This table covers 11 crystals of space group R3m that contain sulfur. It shows effective hole mass and Poisson's ratio. These were computed with PBEsol, using the unnamed plane-wave code.

| crystal | hole mass (mₑ) | Poisson's ratio |
|---|---|---|
| Zn3Be2SeS4 | 0.4 | 0.29 |
| LiCSN | 1.4 | 0.36 |
| Be3CdSeS3 | 0.5 | 0.28 |
| ZnAlAsS | 0.3 | 0.28 |
| Be4CdSe2S3 | 0.7 | 0.27 |
| Zn2Cd2SeS3 | 0.3 | 0.34 |
| MgBe3SeS3 | 0.5 | 0.29 |
| TaCu3SeS3 | 0.7 | 0.24 |
| Zn4CdSe2S3 | 0.3 | 0.32 |
| Zn2CdHgS4 | 0.3 | 0.35 |
| AgSbS2 | 0.6 | 0.39 |

In this table, Poisson's ratio and effective hole mass show no clear relation. The Poisson's ratio ranges from 0.24 for TaCu3SeS3 to 0.39 for AgSbS2. 7 crystals here contain selenium. Their mean Poisson's ratio is 0.29. For the others, it is 0.34.